## Elastic constant C13, elastic constant C11 and elastic constant C33 of crystals of three elements

I calculated elastic constant C13, elastic constant C11 and elastic constant C33 for 17 crystals of three elements with SevenNet-l3i5, using SevenNet 0.13.0. The results are collected in the table below.

| crystal | structure | C13 (GPa) | C11 (GPa) | C33 (GPa) |
|---|---|---|---|---|
| Ba2CuS3 | P-6 | 14.03 | 33.37 | 37.53 |
| In2SnTe | I-42d | 26.75 | 38.40 | 36.25 |
| BaPt2Se3 | P4_12_12 | 37.42 | 53.71 | 56.58 |
| ScAlSe3 | P6_3/mmc | 45.14 | 87.48 | 82.82 |
| Si6SnPb | P-42m | 39.77 | 89.71 | 79.02 |
| ZrCrSb2 | P-3m1 | 50.88 | 93.13 | 67.28 |
| GaCuF4 | R-3m | 63.45 | 105.52 | 114.86 |
| TiTaO4 | I-4m2 | 109.36 | 116.72 | 112.41 |
| Al5In2P7 | I-4m2 | 54.79 | 133.50 | 107.68 |
| Al2Co2Pt | I4/mmm | 170.19 | 235.41 | 247.13 |
| CoCu2Pt | R3m | 98.16 | 309.53 | 296.40 |
| FeCoNi6 | R-3m | 90.93 | 344.18 | 421.34 |
| LaSiB12 | P4/mmm | 65.58 | 348.15 | 370.36 |
| CoPtSi | P6_3/mmc | 222.28 | 361.24 | 323.06 |
| TaNbN2 | P321 | 161.39 | 387.12 | 557.22 |
| HfVN2 | P-6m2 | 185.69 | 415.53 | 582.14 |
| HfWN2 | P-6m2 | 285.82 | 495.51 | 598.60 |

Of all the crystals, HfWN2 has the highest elastic constant C11, at 495.51 GPa, and Ba2CuS3 has the lowest, at 33.37 GPa. The elastic constant C33 and the elastic constant C11 tend to rise together: a higher elastic constant C33 usually comes with a higher elastic constant C11.

This does not hold for ScAlSe3 and ZrCrSb2. Although ScAlSe3 has the higher elastic constant C33 (82.82 GPa against 67.28 GPa), its elastic constant C11 of 87.48 GPa is lower than that of ZrCrSb2, 93.13 GPa. I separated the 3 crystals that contain nitrogen from the rest. Their mean elastic constant C11 is 432.72 GPa, that of the rest 167.86 GPa.